### A comparison of single layers that contain oxygen by band gap and in-plane Young's modulus

The table below lists the band gap and in-plane Young's modulus of 12 single layers that contain oxygen, all of which I calculated with PBE in VASP.

```
crystal  band gap (eV)  in-plane Young's modulus (N/m)
NiO               0.00                           89.92
CdO               0.00                           82.51
CuSnO2            0.00                           52.16
CuO               0.00                           78.10
ZnO               0.67                           52.74
PbO2              1.25                           72.91
WO2               1.37                          231.03
PtO2              1.66                          132.13
Au2SO4            1.73                           28.48
CdH2O2            2.27                           34.18
TiO2              2.67                          152.93
CaH2O2            3.69                           42.26
```

I could not find any clear relation between the in-plane Young's modulus and the band gap in this table. Of all the crystals in the table, WO2 has the highest in-plane Young's modulus (231.03 N/m) and Au2SO4 the lowest (28.48 N/m).